## Overview of the effective electron mass and band gap of crystals with the rock-salt structure

For 11 crystals with the rock-salt structure, I calculated the effective electron mass and band gap with PBE as implemented in FLEUR. The results are collected in the following table. Before these calculations, I relaxed all structures with PBEsol. Note on the mean atomic mass: it follows from the formula and does not depend on the calculations. The band gaps reported here were calculated with PBE, which usually underestimates them compared with measurement.

| crystal | electron mass (mₑ) | band gap (eV) | mean atomic mass (u) |
|---|---|---|---|
| PbS | 0.13 | 0.30 | 119.6 |
| SrTe | 0.34 | 1.67 | 107.6 |
| BaS | 0.44 | 2.18 | 84.7 |
| CsCl | 0.41 | 5.05 | 84.2 |
| RbCl | 0.43 | 5.06 | 60.5 |
| CaSe | 0.38 | 1.97 | 59.5 |
| RbF | 0.47 | 5.78 | 52.2 |
| RbH | 0.47 | 2.89 | 43.2 |
| CaS | 0.41 | 2.29 | 36.1 |
| KF | 0.54 | 6.29 | 29.0 |
| LiH | 0.29 | 2.97 | 4.0 |

The band gap and the effective electron mass mostly rise together in this table: a larger band gap usually goes with a larger effective electron mass. For LiH and BaS, the trend is reversed: LiH has the larger band gap of the two (2.97 eV and 2.18 eV), but the effective electron mass of LiH (0.29 mₑ) is smaller than that of BaS (0.44 mₑ). Likewise, RbCl does not follow the trend when compared with RbH. With a band gap of 5.06 eV, RbCl exceeds the 2.89 eV of RbH, while its effective electron mass (0.43 mₑ) is smaller than the 0.47 mₑ found for RbH. KF has the largest effective electron mass in the table, at 0.54 mₑ, while the smallest effective electron mass, 0.13 mₑ, belongs to PbS.